# Distance to the site's neighbours and change in volume per atom in a set of point defects in crystals that contain zinc

This table collects PET-OMat-S results for the distance to the site's neighbours and change in volume per atom of 14 point defects in crystals that contain zinc. I performed the calculations with UPET 0.3.1.

```json
[
  {"crystal": "Mg5ZnO6", "crystal structure": "P2/m", "defect": "P-doped, cell of 24 atoms", "mean distance to neighbours (Å)": 2.3660, "change in volume (%)": 9.6},
  {"crystal": "Zn5Be2Se3S4", "crystal structure": "R3m", "defect": "Bi-doped, cell of 42 atoms", "mean distance to neighbours (Å)": 2.5686, "change in volume (%)": 1.6},
  {"crystal": "Zn3SeS2", "crystal structure": "P3m1", "defect": "Cl-doped, cell of 24 atoms", "mean distance to neighbours (Å)": 2.6257, "change in volume (%)": 1.0},
  {"crystal": "ZnTe", "crystal structure": "zinc blende", "defect": "Ga-doped, cell of 32 atoms", "mean distance to neighbours (Å)": 2.7071, "change in volume (%)": 0.7},
  {"crystal": "ZnS", "crystal structure": "P6_3mc", "defect": "25% P", "mean distance to neighbours (Å)": 2.3929, "change in volume (%)": 0.3},
  {"crystal": "Ac2ZnPb", "crystal structure": "Heusler", "defect": "Sr-doped, cell of 32 atoms", "mean distance to neighbours (Å)": 3.5301, "change in volume (%)": 0.1},
  {"crystal": "ZnO", "crystal structure": "Imm2", "defect": "6.25% N, −4.5% biaxial strain in the (110) plane", "mean distance to neighbours (Å)": 1.9328, "change in volume (%)": 0.0},
  {"crystal": "Zn2Sn2Sb3As", "crystal structure": "C2", "defect": "In-doped, cell of 32 atoms", "mean distance to neighbours (Å)": 2.8031, "change in volume (%)": -0.3},
  {"crystal": "CdZnS2", "crystal structure": "P3m1", "defect": "12.5% Au", "mean distance to neighbours (Å)": 2.4903, "change in volume (%)": -0.8},
  {"crystal": "CaZn2Sb2", "crystal structure": "P-3m1", "defect": "Cu-doped, cell of 30 atoms", "mean distance to neighbours (Å)": 2.7065, "change in volume (%)": -1.0},
  {"crystal": "Y2Zn17", "crystal structure": "R-3m", "defect": "5.88% Ni", "mean distance to neighbours (Å)": 2.8176, "change in volume (%)": -1.5},
  {"crystal": "Zn6Se5S", "crystal structure": "P3m1", "defect": "N-doped, cell of 48 atoms", "mean distance to neighbours (Å)": 2.0119, "change in volume (%)": -1.7},
  {"crystal": "MgZnCd2O4", "crystal structure": "P3m1", "defect": "Ga-doped, cell of 32 atoms", "mean distance to neighbours (Å)": 1.8985, "change in volume (%)": -1.9},
  {"crystal": "BaSrZn2Ge2", "crystal structure": "P-6m2", "defect": "La-doped, cell of 24 atoms", "mean distance to neighbours (Å)": 3.4529, "change in volume (%)": -2.6}
]
```

In terms of change in volume per atom, P-doped Mg5ZnO6 (9.6 %) and La-doped BaSrZn2Ge2 (−2.6 %) mark the two ends of the set. The distance to the site's neighbours does not follow the change in volume per atom in any clear way here. The 3 crystals that contain oxygen have a mean change in volume per atom of 2.6 %, against −0.4 % for the rest.